Calculated maximum zone-centre phonon frequency without LO shift and density for crystals that contain tantalum

The maximum zone-centre phonon frequency without LO shift and density given below for 10 crystals that contain tantalum come from calculations with PBEsol in VASP 6.6.1.

```
crystal             max. phonon at Γ, no LO shift (cm⁻¹)  density (g/cm³)
LuTaO4 (P-4m2)                                       672           10.721
TaAg3Te2Se2 (Cmm2)                                   252            6.393
Ba2TaBiO6 (Pmm2)                                     775            7.273
TaNbP2 (Imm2)                                        400            8.992
Mg4Ta2S9 (P-3c1)                                     414            4.209
TaN (wurtzite)                                       666           12.642
TiTaMo2 (Cmm2)                                       235           10.896
HfTaO4 (P4/mmm)                                      586           11.331
TaNbP2 (Pc)                                          414            8.993
Ta5Nb (P2/m)                                         175           15.635
```

The density does not follow the maximum zone-centre phonon frequency without LO shift in any evident way here. Across the table, the density ranges from 4.209 g/cm³ for Mg4Ta2S9 to 15.635 g/cm³ for Ta5Nb.